Density, mean nearest-neighbour distance and band gap of crystals with the rock-salt structure

Listed below are density, mean nearest-neighbour distance and band gap of 10 crystals with the rock-salt structure. Every value was calculated with PBEsol+D3 using SIESTA 5.4.2.

| crystal | density (g/cm³) | mean nearest-neighbour distance (Å) | band gap (eV) |
|---|---|---|---|
| KCl | 2.028 | 3.12 | 5.224 |
| CaSe | 3.967 | 2.92 | 2.042 |
| CaS | 2.715 | 2.80 | 2.132 |
| KH | 1.543 | 2.78 | 3.239 |
| MgSe | 4.236 | 2.73 | 1.893 |
| AgCl | 6.022 | 2.70 | 0.939 |
| KF | 2.621 | 2.64 | 6.219 |
| MgS | 2.694 | 2.59 | 2.696 |
| NaH | 1.503 | 2.37 | 3.696 |
| MgO | 3.583 | 2.11 | 4.606 |

No clear link between the band gap and the mean nearest-neighbour distance can be seen here. Replacing one element by the next heavier member of its group, as in MgO 2.11 Å, MgS 2.59 Å, MgSe 2.73 Å, raises the mean nearest-neighbour distance at every step. At the top of the range, KCl reaches a mean nearest-neighbour distance of 3.12 Å. At the bottom stands MgO with 2.11 Å. Measured band gaps are usually larger than those calculated with PBEsol+D3.